### Lattice parameter a, electron mean free path at 300 K and basal-plane phonon-limited resistivity at 300 K for a set of crystals of space group P4/mbm that contain silicon

Listed here are lattice parameter a, electron mean free path at 300 K and basal-plane phonon-limited resistivity at 300 K for 9 crystals of space group P4/mbm that contain silicon. They were obtained from calculations with the unnamed plane-wave code at the r2SCAN level.

| crystal | a (Å) | electron mean free path at 300 K (nm) | basal-plane phonon-limited resistivity at 300 K (μΩ cm) |
|---|---|---|---|
| Zr2NbSi2 | 6.8838 | 14.02 | 13.89 |
| Zr2TaSi2 | 6.8584 | 13.29 | 14.41 |
| Ti2VSi2 | 6.4472 | 9.11 | 21.02 |
| Ti2TaSi2 | 6.6809 | 10.26 | 21.72 |
| TiTa2Si2 | 6.6261 | 13.03 | 29.54 |
| Ti2WSi2 | 6.5111 | 8.43 | 30.42 |
| TiNb2Si2 | 6.6668 | 12.47 | 34.06 |
| Zr2WSi2 | 6.6987 | 8.08 | 43.32 |
| Zr2TiSi2 | 6.8648 | 3.61 | 49.66 |

Within this set, the electron mean free path at 300 K does not follow the lattice parameter a in any evident way. The lattice parameter a of Zr2TaSi2 (6.8584 Å) is close to that of Zr2TiSi2 (6.8648 Å), while their electron mean free paths at 300 K differ markedly: 13.29 nm against 3.61 nm. In this table the lattice parameter a is largest for Zr2NbSi2 and smallest for Ti2VSi2, with values of 6.8838 Å and 6.4472 Å. The 4 crystals that contain zirconium have a mean lattice parameter a of 6.8264 Å. For the others the mean is 6.5864 Å.